## A computational survey of bulk modulus, density and transverse speed of sound in crystals of space group Fm-3m

This table lists 8 crystals of space group Fm-3m together with their bulk modulus, density and transverse speed of sound, each computed with PET-OMat-S as implemented in UPET 0.3.1.

| crystal | bulk modulus (GPa) | density (g/cm³) | transverse speed of sound (km/s) |
|---|---|---|---|
| Co7Ni | 170.4 | 9.02 | 3.3 |
| Cu7Rh | 154.8 | 9.31 | 2.4 |
| Ca2NiMoO6 | 141.5 | 4.59 | 3.8 |
| BaSrMn2O6 | 110.7 | 5.80 | 3.7 |
| Ba2LaFeO6 | 100.1 | 6.12 | 2.9 |
| Rb2WCl6 | 11.7 | 3.48 | 1.2 |
| Rb2WBr6 | 9.0 | 4.37 | 1.0 |
| Rb2WI6 | 8.5 | 4.71 | 1.0 |

In broad terms, the bulk modulus tends to be higher where the transverse speed of sound is higher. One exception is Ca2NiMoO6 relative to Co7Ni. The transverse speed of sound is 3.8 km/s for Ca2NiMoO6 and 3.3 km/s for Co7Ni, but the bulk modulus of Ca2NiMoO6, 141.5 GPa, is lower than the 170.4 GPa of Co7Ni. Another deviation concerns BaSrMn2O6 and Cu7Rh. Although the transverse speed of sound of BaSrMn2O6 is higher (3.7 km/s versus 2.4 km/s), its bulk modulus is lower (110.7 GPa versus 154.8 GPa). The mean transverse speed of sound is 1.1 km/s for the 3 crystals that contain tungsten and 3.2 km/s for all others.